Mean nearest-neighbour distance and density for a set of crystals of two elements

We calculated the mean nearest-neighbour distance and density of 8 crystals of two elements with CHGNet 0.3.0, using the chgnet package. The results are collected in the table. One column, the mean atomic mass, comes from the formula rather than from the calculations.

| crystal | mean atomic mass (u) | mean nearest-neighbour distance (Å) | density (g/cm³) |
|---|---|---|---|
| SiC (P6_3mc) | 20.0 | 1.89 | 3.17 |
| Al2S3 (R-3) | 30.0 | 2.41 | 2.82 |
| Ga3O4 (Fd-3m) | 39.0 | 2.04 | 5.72 |
| NiS (rock salt) | 45.4 | 2.36 | 5.74 |
| ScGa3 (Cu3Au type) | 63.5 | 2.92 | 6.00 |
| MgTe (wurtzite) | 76.0 | 2.82 | 3.66 |
| YRh2 (cubic Laves) | 98.2 | 2.83 | 9.01 |
| NbW (P4/mmm) | 138.4 | 2.80 | 13.36 |

Crystals with a larger mean nearest-neighbour distance mostly have a higher mean atomic mass as well. One exception is ScGa3. Its mean nearest-neighbour distance is larger than that of NbW (2.92 Å against 2.80 Å), and still its mean atomic mass, at 63.5 u, is lower than that of NbW, at 138.4 u. Compare MgTe and NbW. Their mean nearest-neighbour distance is close (2.82 Å against 2.80 Å), their mean atomic mass is not (76.0 u against 138.4 u). The largest mean nearest-neighbour distance in the table belongs to ScGa3, at 2.92 Å. The smallest belongs to SiC, at 1.89 Å.